**Band gap, layer spacing and interlayer binding energy of sheets that contain tellurium**

Below you'll find 6 sheets that contain tellurium with their band gap, layer spacing and interlayer binding energy. These are calculated values. The method was LDA, run in SIESTA.

\begin{tabular}{lrrrr}
\hline
crystal & form & band gap (eV) & layer spacing (Å) & binding energy of the two layers (J/m²) \\
\hline
CoTe2 & parallel, Te over Te & 0.0 & 5.88 & 0.5137 \\
PtTe & turned 180°, Te over Te & 0.0 & 7.08 & 0.4414 \\
InTe & turned 180°, Te over In & 0.9 & 8.67 & 0.2182 \\
Ga2TeSe & parallel, Te over Se & 0.9 & 8.81 & 0.0921 \\
Bi2TeSe2 & parallel, Se over Se & 0.8 & 10.69 & 0.1283 \\
SnBiSbTe4 & parallel, Te over Bi & 0.5 & 14.03 & 0.2789 \\
\hline
\end{tabular}

Band gap and interlayer binding energy mostly move in opposite directions. Where the band gap is larger, the interlayer binding energy is usually lower. InTe and Bi2TeSe2 go against this. InTe has the larger band gap, 0.9 eV against 0.8 eV. Yet its interlayer binding energy is higher, 0.2182 J/m² against 0.1283 J/m².